Worked example on crystals of space group P-3m1: formation energy and mean nearest-neighbour distance

We calculated the formation energy and mean nearest-neighbour distance for 10 crystals of space group P-3m1 with PBEsol in CP2K. The results are given in the table. We obtained the mean atomic mass from the formula of each crystal, not from the calculations.

| crystal | formation energy (eV/atom) | mean nearest-neighbour distance (Å) | mean atomic mass (u) |
|---|---|---|---|
| Ba3SrNb2O9 | −2.9787 | 2.18 | 55.29 |
| BaSr2Sn3O9 | −2.1347 | 2.23 | 54.18 |
| WMo2O9 | −1.9738 | 1.90 | 43.31 |
| CsNaI2 | −1.5297 | 3.43 | 102.42 |
| SrZn2N2 | −0.3858 | 2.22 | 49.28 |
| LiAgSn2 | −0.1291 | 2.77 | 88.06 |
| MgSc2C2 | −0.1188 | 2.35 | 27.65 |
| FeNiTe2 | −0.0389 | 2.61 | 92.43 |
| Sn3Bi2 | 0.0791 | 3.22 | 154.82 |
| Hf2V | 0.1669 | 2.77 | 135.97 |

Reading down the column, we found the largest mean nearest-neighbour distance for CsNaI2 (3.43 Å) and the smallest mean nearest-neighbour distance for WMo2O9 (1.90 Å). Crystals with a higher mean atomic mass mostly had a larger mean nearest-neighbour distance as well, though the tendency was not strict. Comparing Ba3SrNb2O9 with MgSc2C2 gave a counterexample. The mean atomic mass of Ba3SrNb2O9, 55.29 u, was higher than that of MgSc2C2, 27.65 u, whereas its mean nearest-neighbour distance, 2.18 Å, was smaller than the 2.35 Å found for MgSc2C2.